Listed: 10 crystals of space group P3m1, with their Drude plasma energy and basal-plane product of resistivity and mean free path from PBE calculations in VASP. The mean atomic mass is not a calculated result. It follows from the formula.

\begin{tabular}{lrrr}
\hline
crystal & mean atomic mass (u) & Drude plasma energy (eV) & basal-plane product of resistivity and mean free path (×10⁻¹⁶ Ω m²) \\
\hline
CoCuAgIr & 105.64 & 5.82 & 6.89 \\
ZrHf2C2N & 81.04 & 5.26 & 13.58 \\
Al2NiRh & 53.89 & 4.89 & 7.78 \\
Hf2TiC2N & 73.81 & 4.85 & 12.70 \\
Hf2NbC2N & 81.32 & 4.58 & 12.86 \\
NbVCN & 42.47 & 4.36 & 10.08 \\
HfVWC3 & 74.88 & 4.24 & 10.65 \\
Ti2CrCN2 & 31.29 & 3.88 & 17.27 \\
Ti2AlCu & 46.57 & 2.74 & 14.71 \\
MoSi2C3 & 31.36 & 2.46 & 21.06 \\
\hline
\end{tabular}

Drude plasma energy: maximum 5.82 eV (CoCuAgIr), minimum 2.46 eV (MoSi2C3). Crystals with a higher Drude plasma energy mostly have a higher mean atomic mass as well. An exception: the Drude plasma energy of Al2NiRh is higher than that of Hf2NbC2N (4.89 eV against 4.58 eV), but its mean atomic mass is lower (53.89 u against 81.32 u).

It remains open from these calculations whether all of these crystals can be made. Some of them are known only on paper.